The table below holds the distance to the site's neighbours, change in volume per atom and maximum gap near the Fermi level of 16 point defects in crystals that contain cadmium, obtained from HSE06 calculations performed in the unnamed plane-wave code.

```
crystal      crystal structure                      defect  mean distance to neighbours (Å)  change in volume (%)  max. gap near the Fermi level (eV)
Cd2Sn2Sb3P                  C2                    8.33% Bi                           2.9709                 1.704                               0.545
CdAg2GeTe4               I-42m  Sn-doped, cell of 32 atoms                           2.7672                 1.290                               0.571
CdS                zinc blende  Ca-doped, cell of 32 atoms                           2.6906                 1.271                               2.237
Ga4CdSb4Se                 R3m  Bi-doped, cell of 40 atoms                           2.7667                 1.171                               0.575
CdSiSnO5                  C2/c  Al-doped, cell of 32 atoms                           1.7520                 1.154                               2.672
ZnCdSi2As4                 I-4  Hg-doped, cell of 64 atoms                           2.6305                 0.637                               1.597
MgCd2Hg2Te5              I-4m2  Bi-doped, cell of 30 atoms                           2.8339                 0.471                               0.575
CdSiP2                   I-42d  Ge-doped, cell of 40 atoms                           2.5979                 0.207                               0.930
GaCdSbSe                   R3m                    14.3% Ag                           2.6826                -0.673                               0.829
CdCu2SiS4               Pmn2_1  Zn-doped, cell of 32 atoms                           2.3893                -1.492                               2.406
Cd3Hg2SeS4               I-4m2  Zn-doped, cell of 30 atoms                           2.3791                -1.615                               1.029
CdTe                  wurtzite   S-doped, cell of 36 atoms                           2.6048                -1.763                               1.496
In2CdO4                 spinel                    12.5% Ga                           2.0357                -2.390                               2.558
CdSe                  wurtzite                    12.5% Zn                           2.5091                -2.716                               1.586
CdGeP2                   I-42d   N-doped, cell of 32 atoms                           2.1503                -3.231                               1.346
CdCN2                     R-3m                      25% Ga                           2.2788                -3.546                               1.359
```

In most cases, the maximum gap near the Fermi level is smaller where the distance to the site's neighbours is larger. Compared with Zn-doped Cd3Hg2SeS4, Ca-doped CdS has a larger distance to the site's neighbours, 2.6906 Å against 2.3791 Å, and nevertheless a larger maximum gap near the Fermi level, 2.237 eV against 1.029 eV. The mean maximum gap near the Fermi level is 0.650 eV among the 3 crystals that contain antimony and 1.566 eV among the others.